This file covers 7 crystals of space group Pm. Their band gaps are results of calculations with PBE in VASP, not measured values. The crystal structures were relaxed beforehand with PBEsol. The column of mean atomic mass is computed from composition, not from the calculations.

\begin{tabular}{lrr}
\hline
crystal & mean atomic mass (u) & band gap (eV) \\
\hline
ZrHfSi3GeN8 & 38 & 2.3 \\
Ba2VSbO6 & 54 & 0.0 \\
Al2GaBN4 & 24 & 3.7 \\
ZrHfTi2O8 & 41 & 2.8 \\
Pd3Pt3Si2Ge & 115 & 0.0 \\
AlGaIn2As4 & 78 & 0.3 \\
Ni2PdPtSi2Ge2 & 78 & 0.0 \\
\hline
\end{tabular}

Across the table, the band gap mostly falls as the mean atomic mass rises, though not in every case. One case that departs from this is AlGaIn2As4, whose mean atomic mass of 78 u exceeds the 54 u of Ba2VSbO6, while its band gap of 0.3 eV is larger than the 0.0 eV of Ba2VSbO6.